Each row is one of 10 crystals that contain tungsten, and the columns give its maximum zone-centre phonon frequency without LO shift, minimum optical phonon frequency and volume per atom as calculated with MACE-MPA-0 using MACE 0.3.16.

```json
[
  {"crystal": "W3Si4Ge2", "structure": "Fmm2", "max. phonon at Γ, no LO shift (cm⁻¹)": 372.9, "min. optical phonon at Γ (cm⁻¹)": 111.6, "volume per atom (Å³)": 14.065},
  {"crystal": "TiAl6W", "structure": "C2/m", "max. phonon at Γ, no LO shift (cm⁻¹)": 349.8, "min. optical phonon at Γ (cm⁻¹)": 145.1, "volume per atom (Å³)": 14.893},
  {"crystal": "NbW6", "structure": "C2/m", "max. phonon at Γ, no LO shift (cm⁻¹)": 238.7, "min. optical phonon at Γ (cm⁻¹)": 96.7, "volume per atom (Å³)": 16.308},
  {"crystal": "FeCo2WP2", "structure": "Pmn2_1", "max. phonon at Γ, no LO shift (cm⁻¹)": 416.5, "min. optical phonon at Γ (cm⁻¹)": 89.7, "volume per atom (Å³)": 11.428},
  {"crystal": "TiWO5", "structure": "Pmn2_1", "max. phonon at Γ, no LO shift (cm⁻¹)": 879.8, "min. optical phonon at Γ (cm⁻¹)": 35.9, "volume per atom (Å³)": 13.711},
  {"crystal": "VWC2", "structure": "R3m", "max. phonon at Γ, no LO shift (cm⁻¹)": 588.7, "min. optical phonon at Γ (cm⁻¹)": 86.0, "volume per atom (Å³)": 11.756},
  {"crystal": "V2WMo2C5", "structure": "R-3m", "max. phonon at Γ, no LO shift (cm⁻¹)": 630.5, "min. optical phonon at Γ (cm⁻¹)": -95.2, "volume per atom (Å³)": 9.921},
  {"crystal": "AlW", "structure": "Cmmm", "max. phonon at Γ, no LO shift (cm⁻¹)": 265.6, "min. optical phonon at Γ (cm⁻¹)": 80.5, "volume per atom (Å³)": 15.323},
  {"crystal": "Ti2W2C3N", "structure": "Fmm2", "max. phonon at Γ, no LO shift (cm⁻¹)": 618.7, "min. optical phonon at Γ (cm⁻¹)": 138.3, "volume per atom (Å³)": 10.308},
  {"crystal": "W2MoSi6", "structure": "Fmmm", "max. phonon at Γ, no LO shift (cm⁻¹)": 396.8, "min. optical phonon at Γ (cm⁻¹)": 118.1, "volume per atom (Å³)": 13.525}
]
```

TiWO5 has the highest maximum zone-centre phonon frequency without LO shift, 879.8 cm⁻¹, and NbW6 the lowest, 238.7 cm⁻¹. In most cases a crystal with a higher maximum zone-centre phonon frequency without LO shift than another has a smaller volume per atom. One pair that goes against it is TiWO5 (maximum zone-centre phonon frequency without LO shift 879.8 cm⁻¹, volume per atom 13.711 Å³) and FeCo2WP2 (maximum zone-centre phonon frequency without LO shift 416.5 cm⁻¹, volume per atom 11.428 Å³). TiWO5 has the higher maximum zone-centre phonon frequency without LO shift, yet its volume per atom is larger. Averaged over the 3 crystals that contain titanium, the maximum zone-centre phonon frequency without LO shift is 616.1 cm⁻¹. The remaining crystals average 415.7 cm⁻¹. Read any negative frequency in the table as an imaginary frequency. It tells you the structure is not stable in this form.